Calculated density of states near the Fermi level and work function for films with (001) faces

The table lists the density of states near the Fermi level and work function of 7 films with (001) faces, calculated with PBEsol in CP2K 2026.2. The geometries used here come from earlier relaxations with PBE.

| crystal | crystal structure | film | DOS within 0.2 eV of the Fermi level (states/eV per atom) | work function (eV) |
|---|---|---|---|---|
| Au(001) | fcc | 8.3 Å | 0.34 | 5.3 |
| Ru(001) | fcc | 15.2 Å | 1.35 | 5.1 |
| CoMoSi(001) | Pnma | 10.4 Å | 0.93 | 4.5 |
| Al2Cu(001) | C2/m | 18.0 Å | 0.35 | 4.4 |
| Zr2TiC3(001) | Immm | 4.9 Å | 0.44 | 3.4 |
| Nb4N5(001) | I4/m | 6.4 Å | 0.34 | 3.3 |
| Hf2TiN3(001) | I4/mmm | 20.2 Å | 0.36 | 2.5 |

The work function does not follow the density of states near the Fermi level in any clear way here.